Each row of the table below is one of 19 lithium interstitials. The columns give the maximum gap near the Fermi level, maximum shift of a host atom and defect formation energy, which we calculated with PBEsol in the unnamed plane-wave code.

\begin{tabular}{lrrrrr}
\hline
crystal & crystal structure & defect & max. gap near the Fermi level (eV) & max. shift of a host atom (Å) & defect formation energy (eV) \\
\hline
AlIn3P4 & P-43m & Li interstitial, cell of 33 atoms & 1.213 & 0.072 & 0.28 \\
Hf2InPt2Sb & I-42d & Li interstitial, cell of 25 atoms & 0.931 & 0.086 & 0.42 \\
GaN & wurtzite & Li interstitial, +2\% biaxial strain in the (0001) plane, cell of 37 atoms & 1.625 & 0.114 & 1.86 \\
SnO2 & P4\_2/mnm & Li interstitial, cell of 25 atoms & 0.997 & 0.122 & -0.92 \\
Al2Ga5Sb7 & Imm2 & Li interstitial, cell of 29 atoms & 0.357 & 0.136 & -0.10 \\
Lu2NbVO8 & I-4 & Li interstitial, cell of 25 atoms & 2.751 & 0.170 & -0.34 \\
ThHf2O6 & P-31m & Li interstitial, cell of 28 atoms & 4.445 & 0.202 & 0.61 \\
ZrO2 & P2\_1/c & Li interstitial, cell of 25 atoms & 3.502 & 0.203 & 0.77 \\
Y6AlInN8 & C2/m & Li interstitial, cell of 33 atoms & 0.700 & 0.226 & 2.55 \\
Y2Ti2O7 & Fd-3m & Li interstitial, cell of 45 atoms & 2.498 & 0.244 & 0.21 \\
Li2BrCl & P3m1 & Li interstitial, cell of 37 atoms & 4.875 & 0.295 & 1.69 \\
Mg3Zn2O5 & R-3m & Li interstitial, cell of 41 atoms & 2.336 & 0.328 & 2.58 \\
CaCO3 & R-3c & Li interstitial, cell of 41 atoms & 2.756 & 0.337 & 1.08 \\
Ti2AlCuO6 & R3 & Li interstitial, cell of 41 atoms & 0.873 & 0.384 & 0.06 \\
In2O3 & Pbcn & Li interstitial, cell of 41 atoms & 0.857 & 0.414 & -0.02 \\
LiLa2FeO6 & R-3 & Li interstitial, cell of 41 atoms & 0.749 & 0.456 & -0.29 \\
Sc2Ga2SiO8 & C2/m & Li interstitial, cell of 40 atoms & 3.468 & 0.523 & -0.32 \\
Mg2AlInP2O10 & P2\_1 & Li interstitial, cell of 33 atoms & 3.120 & 0.678 & -0.28 \\
Cu2O & Pn-3m & Li interstitial, cell of 25 atoms & 0.395 & 0.888 & 0.05 \\
\hline
\end{tabular}

Of all the crystals, the Li interstitial in Li2BrCl had the largest maximum gap near the Fermi level (4.875 eV), while the Li interstitial in Al2Ga5Sb7 had the smallest (0.357 eV). We looked for a trend between the maximum gap near the Fermi level and the defect formation energy and did not find one in this table. We compared the Li interstitial in Lu2NbVO8 and the Li interstitial in CaCO3, which had nearly the same maximum gap near the Fermi level: 2.751 eV and 2.756 eV. Their defect formation energy came out clearly different, at -0.34 eV and 1.08 eV.

In these calculations the defects carried no charge, and the energies assumed that atoms were exchanged with the pure elements.